# Table of Young's modulus and volume per atom for crystals of space group P-6m2

Calculated values of Young's modulus and volume per atom are given below for 10 crystals of space group P-6m2. All calculations were performed with LDA in CP2K.

```
crystal   Young's modulus (GPa)  volume per atom (Å³)
Cr3Ge2                    196.1                 13.03
BN                        236.5                  8.72
CaScSiH                    77.4                 17.89
GaB3P2N2                   84.5                 13.18
MoTeSe                     86.3                 22.16
InSe                       39.3                 28.22
TiMoS4                     83.9                 17.25
GaTe                       42.8                 29.24
CdSiS2                     41.4                 20.83
InBPN                      74.0                 16.72
```

BN shows the highest Young's modulus of the table and InSe the lowest. Where the Young's modulus is higher, the volume per atom is usually smaller. Not all crystals follow this pattern. For MoTeSe, the Young's modulus is 86.3 GPa and thus higher than the 74.0 GPa of InBPN, while the volume per atom of MoTeSe (22.16 Å³) is larger than that of InBPN (16.72 Å³). Densities calculated with LDA are usually slightly too high, since the volumes come out slightly smaller than measured. Some of these crystals exist only on paper, and whether all of them can be made is not shown by calculations of this kind.